### Volume per atom, elastic constant C33 and elastic constant C12 across crystals that contain oxygen

10 crystals that contain oxygen listed. Their volume per atom, elastic constant C33 and elastic constant C12 were calculated with MACE-MPA-0, run in MACE 0.3.16.

| crystal | volume per atom (Å³) | C33 (GPa) | C12 (GPa) |
|---|---|---|---|
| ZnCuO2 (P-4m2) | 12.100 | 153 | 67.27 |
| InCuSi2O6 (R3) | 10.237 | 220 | 140.45 |
| Co2Ni3O5 (R-3m) | 9.852 | 332 | 117.90 |
| Ca2TiRuO6 (P4/mmm) | 11.955 | 294 | 147.11 |
| SrAl2SnO6 (P4/mmm) | 10.858 | 290 | 156.97 |
| CaZn2Cd3O6 (P3m1) | 15.608 | 143 | 74.29 |
| Ca2HgB2O6 (R-3m) | 12.952 | 162 | 104.79 |
| ScBi3O6 (P-3m1) | 16.681 | 121 | 104.11 |
| Sc2AgAuO4 (P-6m2) | 14.286 | 283 | 64.25 |
| ZrO2 (P4_2/nmc) | 11.762 | 276 | 218.96 |

Most crystals here follow one pattern. The larger the volume per atom, the lower the elastic constant C33. A few break it. Ca2TiRuO6 and InCuSi2O6 go against this. Volume per atom: 11.955 Å³ for Ca2TiRuO6, 10.237 Å³ for InCuSi2O6. Elastic constant C33: 294 GPa for Ca2TiRuO6, 220 GPa for InCuSi2O6. So Ca2TiRuO6 has the larger volume per atom but the higher elastic constant C33. ScBi3O6 has the largest volume per atom in the table, 16.681 Å³. Co2Ni3O5 has the smallest, 9.852 Å³. Volume per atom is almost equal for ZnCuO2 and Ca2TiRuO6, at 12.100 Å³ and 11.955 Å³. But elastic constant C33 is 153 GPa for ZnCuO2 and 294 GPa for Ca2TiRuO6.